### Computed formation energy, mean nearest-neighbour distance and density for crystals that contain tantalum

The table below holds the formation energy, mean nearest-neighbour distance and density of 8 crystals that contain tantalum. All values were calculated with PBEsol in VASP.

| crystal | structure | formation energy (eV/atom) | mean nearest-neighbour distance (Å) | density (g/cm³) |
|---|---|---|---|---|
| Ti2TaAl12Mo | P4/mmm | -0.3640 | 2.6889 | 4.712 |
| Rb3KTa4O12 | Cm | -2.6989 | 2.0788 | 6.157 |
| TaV4N5 | P-6m2 | -1.3488 | 2.0721 | 8.510 |
| Ta2NbWO8 | Imm2 | -2.4956 | 1.9951 | 9.189 |
| TiTa2Nb5C4 | P3m1 | -0.5883 | 2.1697 | 9.376 |
| Ta2Ni5Pd5 | Pmmm | -0.2854 | 2.6094 | 12.417 |
| Ta5VC4 | P-3m1 | -0.3414 | 2.1415 | 13.219 |
| Ta4C3 | R-3m | -0.6561 | 2.1828 | 14.835 |

The mean nearest-neighbour distance and the formation energy tend to increase together across the table. The tendency does not hold for Ta4C3 and Ta5VC4: the mean nearest-neighbour distance of Ta4C3 is larger (2.1828 Å against 2.1415 Å), but its formation energy, -0.6561 eV/atom, is lower than that of Ta5VC4, -0.3414 eV/atom. Among the crystals, 3 contain carbon. Their mean formation energy is -0.5286 eV/atom, that of the others -1.4385 eV/atom. The formation energy ranges from -2.6989 eV/atom for Rb3KTa4O12 to -0.2854 eV/atom for Ta2Ni5Pd5. Rb3KTa4O12 and TaV4N5 have nearly the same mean nearest-neighbour distance, 2.0788 Å and 2.0721 Å, but clearly different values of formation energy, -2.6989 eV/atom and -1.3488 eV/atom.